## Calculated density of states near the Fermi level, Poisson's ratio and elastic constant C12 of crystals that contain arsenic

The density of states near the Fermi level, Poisson's ratio and elastic constant C12 of 6 crystals that contain arsenic were calculated with PBE in the unnamed code, and the results are collected in the following table.

| crystal | DOS within 0.2 eV of the Fermi level (states/eV per atom) | Poisson's ratio | C12 (GPa) |
|---|---|---|---|
| InAs (rock salt) | 0.6 | 0.32 | 28.5 |
| GaIn2SbAs2 (P-3m1) | 0.5 | 0.35 | 45.0 |
| SnAs (rock salt) | 0.3 | 0.27 | 25.8 |
| In3AsN2 (I-4m2) | 0.2 | 0.35 | 66.8 |
| GaInAs2N4 (P3m1) | 0.1 | 0.39 | 131.1 |
| In3BAs2P2 (R3m) | 0.0 | 0.30 | 46.3 |

Poisson's ratio and elastic constant C12 are positively correlated in this set: crystals whose Poisson's ratio is higher mostly have a higher elastic constant C12. The trend does not hold for InAs and In3BAs2P2. Although the Poisson's ratio of InAs, 0.32, is higher than that of In3BAs2P2, 0.30, the elastic constant C12 of InAs (28.5 GPa) is lower than that of In3BAs2P2 (46.3 GPa). The elastic constant C12 ranges from 25.8 GPa for SnAs to 131.1 GPa for GaInAs2N4.